Calculated maximum instantaneous d-shell moment and maximum lasting d-shell moment of crystals that contain lanthanum

Calculations with PBEsol+DMFT in w2dynamics 1.1.5 on the bands of Quantum ESPRESSO 7.5 supply the maximum instantaneous d-shell moment and maximum lasting d-shell moment of 11 crystals that contain lanthanum, and these values make up the table below. Before these calculations, the structures were relaxed with a different method, r2SCAN. DMFT describes the paramagnet at 600 K. Unlike the other columns, the mean atomic mass is not calculated but obtained from the formula of each crystal.

```
crystal       structure  max. instantaneous moment of a d shell (μB)  mean atomic mass (u)  max. lasting moment of a d shell (μB)
LaFeO3             R-3c                                         4.67                 48.55                                  4.638
LaMnO3             R-3c                                         3.99                 48.37                                  3.854
La2MnGaO6           R-3                                         3.92                 49.85                                  3.839
LaTiAl2O6        P4/mmm                                         1.27                 33.67                                  0.985
LaTiO3             Pnma                                         1.35                 46.95                                  0.418
LaYTi2O6         P4/mmm                                         1.31                 41.95                                  0.178
La2CuO4          I4/mmm                                         0.73                 57.91                                  0.151
LaCuO3             R-3c                                         0.94                 50.09                                  0.103
LaLuNb2S8           I-4                                         1.64                 63.01                                  0.055
LaRhSi            P2_13                                         1.14                 89.97                                  0.034
LaNiBi     half-Heusler                                         0.96                135.53                                  0.016
```

The maximum instantaneous d-shell moment ranges from 0.73 μB for La2CuO4 to 4.67 μB for LaFeO3. A larger maximum lasting d-shell moment is generally accompanied by a larger maximum instantaneous d-shell moment in this table. Consider, as a counterexample, LaTiAl2O6 and LaLuNb2S8. The maximum lasting d-shell moment is 0.985 μB for LaTiAl2O6 and 0.055 μB for LaLuNb2S8, whereas the maximum instantaneous d-shell moment is 1.27 μB and 1.64 μB, so the maximum instantaneous d-shell moment of LaTiAl2O6 is smaller despite its larger maximum lasting d-shell moment.